For 11 point defects in crystals that contain aluminium we calculated the change in volume per atom and distance to the site's neighbours with SevenNet-0+D3(BJ), using SevenNet, and the results are collected in the table below.

| crystal | crystal structure | defect | change in volume (%) | mean distance to neighbours (Å) |
|---|---|---|---|---|
| AlGa5P6 | P3m1 | Cd-doped, cell of 36 atoms | 1.538 | 2.51 |
| GaAlP2 | R3m | Ge-doped, −2.4% biaxial strain in the (0001) plane, cell of 32 atoms | 0.471 | 2.42 |
| Al3AsP2 | Cm | 25% S | -1.402 | 2.37 |
| Al2PN | Cm | Ge-doped, −2.25% biaxial strain in the (10-10) plane, cell of 32 atoms | 0.153 | 2.34 |
| AlGa2AsP2 | P3m1 | Si-doped, cell of 24 atoms | -1.120 | 2.34 |
| Sc4AlN5 | R-3m | Cd-doped, cell of 40 atoms | 2.523 | 2.28 |
| Al2GaInO6 | R3 | W-doped, cell of 40 atoms | -0.075 | 2.15 |
| Al5GaN6 | P31m | 20% Zn | 3.755 | 2.02 |
| Al5HO8 | P6_3mc | Si-doped, cell of 28 atoms | -0.695 | 1.83 |
| Ca4Al6O13 | I-43m | 3.85% N | 0.543 | 1.82 |
| Al2SiO5 | Pnma | N-doped, cell of 32 atoms | 1.010 | 1.69 |

Sorting the crystals by distance to the site's neighbours gives no clear ordering of the change in volume per atom. The distance to the site's neighbours is largest for Cd-doped AlGa5P6 (2.51 Å) and smallest for N-doped Al2SiO5 (1.69 Å).